## Crystals of space group P6_3/mmc and their calculated mean nearest-neighbour distance and maximum zone-centre phonon frequency without LO shift

Listed below are mean nearest-neighbour distance and maximum zone-centre phonon frequency without LO shift for 16 crystals of space group P6_3/mmc. None of the values is measured, since all come from PBE calculations in VASP.

```
crystal  mean nearest-neighbour distance (Å)  max. phonon at Γ, no LO shift (cm⁻¹)
C                                       1.54                                1295.4
GaN                                     1.92                                 636.4
AlInS3                                  2.44                                 428.3
AlInSe3                                 2.59                                 338.6
Ru                                      2.68                                 222.3
KNbSe2                                  2.80                                 296.2
AlInTe3                                 2.82                                 291.3
MgAu3                                   2.90                                 210.6
RbH                                     2.91                                 552.7
Na2AgSn                                 3.05                                 159.0
KLiTe2                                  3.06                                 196.0
CsCuI3                                  3.06                                 111.3
CsCaBr3                                 3.12                                 265.7
RbCl                                    3.27                                 119.9
K3Sb                                    3.57                                 128.2
K3Bi                                    3.63                                 118.1
```

At 1295.4 cm⁻¹, the maximum zone-centre phonon frequency without LO shift of C is the highest in the set. At 111.3 cm⁻¹, that of CsCuI3 is the lowest. The data show a tendency for the mean nearest-neighbour distance and the maximum zone-centre phonon frequency without LO shift to move in opposite directions. A crystal with a larger mean nearest-neighbour distance mostly has a lower maximum zone-centre phonon frequency without LO shift. One exception concerns RbH and Ru. Of the two, RbH has the larger mean nearest-neighbour distance, at 2.91 Å compared with 2.68 Å. Its maximum zone-centre phonon frequency without LO shift of 552.7 cm⁻¹ is nevertheless higher than the 222.3 cm⁻¹ found for Ru. CsCaBr3 likewise breaks the pattern relative to Na2AgSn. It has the larger mean nearest-neighbour distance of the two, 3.12 Å compared with 3.05 Å. Its maximum zone-centre phonon frequency without LO shift is nonetheless higher, 265.7 cm⁻¹ compared with 159.0 cm⁻¹. In the series AlInS3 428.3 cm⁻¹, AlInSe3 338.6 cm⁻¹, AlInTe3 291.3 cm⁻¹, one element moves down a group while the rest stays fixed. The maximum zone-centre phonon frequency without LO shift falls at every step.